Net spin moment per atom and formation energy for a set of crystals of space group C2

In this table, 8 crystals of space group C2 appear with their net spin moment per atom and formation energy. None of the numbers were measured. All were calculated with PBE+U in VASP.

| crystal | net moment per atom (μB) | formation energy (eV/atom) |
|---|---|---|
| Li2TiNi2O5 | 0.000 | -2.27 |
| Ca6Y2Cr4O15 | 0.000 | -2.94 |
| CaV2F10 | 0.000 | -3.33 |
| YV2O6 | 0.111 | -2.90 |
| Mn11HgO16 | 0.179 | -1.94 |
| Li5Mn2CoO8 | 0.375 | -2.06 |
| CaCr2SiO6 | 0.600 | -2.76 |
| Na7Mn5O12 | 0.750 | -1.90 |

On the whole, net spin moment per atom follows formation energy: where the formation energy is higher, the net spin moment per atom tends to be larger. For Li2TiNi2O5 and YV2O6 the tendency is reversed: formation energy -2.27 eV/atom against -2.90 eV/atom, net spin moment per atom 0.000 μB against 0.111 μB, so Li2TiNi2O5 has the higher formation energy but the smaller net spin moment per atom.